## Minimum optical phonon frequency, density of states near the Fermi level, volume per atom and formation energy for a set of crystals of three elements

This table covers 11 crystals of three elements. The minimum optical phonon frequency, density of states near the Fermi level, volume per atom and formation energy shown for each were calculated with PBE, with the unnamed code as the code.

| crystal | structure | min. optical phonon at Γ (cm⁻¹) | DOS within 0.2 eV of the Fermi level (states/eV per atom) | volume per atom (Å³) | formation energy (eV/atom) |
|---|---|---|---|---|---|
| WMoN2 | Pmm2 | 97 | 0.54 | 10.27 | -0.201 |
| TiInO3 | cubic perovskite | -186 | 0.27 | 12.01 | -2.047 |
| Ta2CuPt | P4/mmm | 95 | 0.91 | 16.18 | -0.118 |
| Zn2RhRu | Heusler | 135 | 1.32 | 13.82 | -0.070 |
| TiWO5 | Amm2 | -369 | 0.08 | 13.22 | -2.432 |
| LaAl3Au | I4mm | 79 | 0.27 | 21.09 | -0.670 |
| TiNbN2 | R-3m | 127 | 0.43 | 10.19 | -1.352 |
| TiPtSi2 | Pmc2_1 | 61 | 0.44 | 14.97 | -0.507 |
| LiAl2Co | Heusler | 220 | 0.56 | 12.57 | -0.380 |
| Mg3InB | Pm-3m | 99 | 0.42 | 20.07 | 0.161 |
| VBC2 | R3m | 203 | 0.10 | 8.98 | 0.378 |

There is a tendency for a higher minimum optical phonon frequency to come with a higher formation energy, with some exceptions. The trend does not hold for LiAl2Co and Mg3InB. The minimum optical phonon frequency is 220 cm⁻¹ for LiAl2Co and 99 cm⁻¹ for Mg3InB, while the formation energy is -0.380 eV/atom for LiAl2Co, which is lower than the 0.161 eV/atom of Mg3InB. A negative entry in the phonon frequencies above marks an imaginary frequency. Where one appears, the structure is not stable as given.